We calculated the band gaps of 7 crystals that contain titanium at the r2SCAN0 level with VASP. The values are listed in the table below. The structures employed here were taken from earlier relaxations performed with PBEsol. The mean atomic mass is fixed by the chemical formula and is therefore not a result of the calculations.

```json
[
  {"crystal": "TiSi2O6", "structure": "C2", "mean atomic mass (u)": 22, "band gap (eV)": 7.28},
  {"crystal": "ZrTiO4", "structure": "P-4m2", "mean atomic mass (u)": 34, "band gap (eV)": 4.98},
  {"crystal": "Ti3SnO8", "structure": "Cmmm", "mean atomic mass (u)": 33, "band gap (eV)": 4.48},
  {"crystal": "SrTi2PbO6", "structure": "P4mm", "mean atomic mass (u)": 49, "band gap (eV)": 4.34},
  {"crystal": "BaSrTi2O6", "structure": "P4mm", "mean atomic mass (u)": 42, "band gap (eV)": 4.33},
  {"crystal": "PbTiO3", "structure": "P4mm", "mean atomic mass (u)": 61, "band gap (eV)": 3.92},
  {"crystal": "TiSn3O6", "structure": "P4/mmm", "mean atomic mass (u)": 50, "band gap (eV)": 3.32}
]
```

Across the table, the band gap is largest for TiSi2O6 (7.28 eV) and smallest for TiSn3O6 (3.32 eV). There is a general tendency for the mean atomic mass to decrease as the band gap increases. ZrTiO4 and Ti3SnO8 provide a counterexample. The band gap of ZrTiO4 is larger (4.98 eV against 4.48 eV), but the mean atomic mass of ZrTiO4 is higher (34 u against 33 u).